The table lists the mean nearest-neighbour distance and density of 9 crystals with the zinc-blende structure that contain nitrogen, calculated with LDA in SIESTA. Unlike the other columns, the mean atomic mass is fixed by the formula.

| crystal | mean nearest-neighbour distance (Å) | mean atomic mass (u) | density (g/cm³) |
|---|---|---|---|
| WN | 1.994 | 99 | 13.46 |
| InN | 2.153 | 64 | 6.96 |
| RuN | 1.944 | 58 | 8.45 |
| MoN | 1.987 | 55 | 7.56 |
| GaN | 1.936 | 42 | 6.22 |
| FeN | 1.800 | 35 | 6.46 |
| ScN | 2.082 | 29 | 3.52 |
| AlN | 1.880 | 20 | 3.33 |
| BN | 1.557 | 12 | 3.55 |

Where the mean nearest-neighbour distance is larger, the mean atomic mass tends to be higher too. Compare ScN and RuN: the mean nearest-neighbour distance is 2.082 Å against 1.944 Å, so larger for ScN, but the mean atomic mass of ScN, 29 u, is lower than the 58 u of RuN.